Calculations with PBEsol in VASP gave the Young's modulus and lattice parameter c of 11 crystals of space group Amm2 that contain antimony. The table shows the results.

| crystal | Young's modulus (GPa) | c (Å) |
|---|---|---|
| B4SbP3 | 301.13 | 9.4406 |
| Al3BSb2As2 | 94.93 | 11.4859 |
| Al3GaSbAs3 | 90.20 | 11.6020 |
| Al2In2SbP3 | 85.03 | 11.6600 |
| GaIn3SbP3 | 81.00 | 11.8709 |
| Al3GaSb3As | 75.50 | 12.0815 |
| Al3GaSb4 | 74.46 | 12.2952 |
| SnPbSb2Cl2O4 | 70.54 | 12.0358 |
| GaIn3Sb2P2 | 68.36 | 12.2325 |
| AlIn3Sb2P2 | 67.95 | 12.2155 |
| GaIn3Sb4 | 55.49 | 12.8377 |

Crystals with a larger lattice parameter c mostly have a lower Young's modulus. An exception is Al3GaSb4. Its lattice parameter c of 12.2952 Å is larger than the 12.2155 Å of AlIn3Sb2P2. Its Young's modulus of 74.46 GPa is higher than the 67.95 GPa of AlIn3Sb2P2. In this table, the Young's modulus of B4SbP3 is the highest, at 301.13 GPa. That of GaIn3Sb4 is the lowest, at 55.49 GPa.

The calculations say nothing about whether these crystals can be made. Some of them exist only on paper.